The table lists the formation energy and lattice parameter c of 7 crystals of space group I422 that contain tellurium, as calculated with r2SCAN in VASP 6.6.1. The mean atomic mass is included for reference and follows from the formula rather than from the calculations.

```
crystal,formation energy (eV/atom),c (Å),mean atomic mass (u)
GaIn3Te4,-0.32,7.19,115.6
LuGa3Te4,-0.40,6.96,111.8
YAl3Te4,-0.42,6.64,85.0
YGa3Te4,-0.50,6.93,101.1
YIn3Te4,-0.53,7.60,118.0
LaGa3Te4,-0.63,6.93,107.3
KNaAl2Te4,-0.89,6.92,78.3
```

The largest lattice parameter c in the table is found for YIn3Te4 (7.60 Å), the smallest for YAl3Te4 (6.64 Å). Where the mean atomic mass is higher, the lattice parameter c is mostly larger too. An exception is found in YAl3Te4 and KNaAl2Te4: the mean atomic mass of YAl3Te4 is higher (85.0 u against 78.3 u), yet its lattice parameter c is smaller (6.64 Å against 6.92 Å).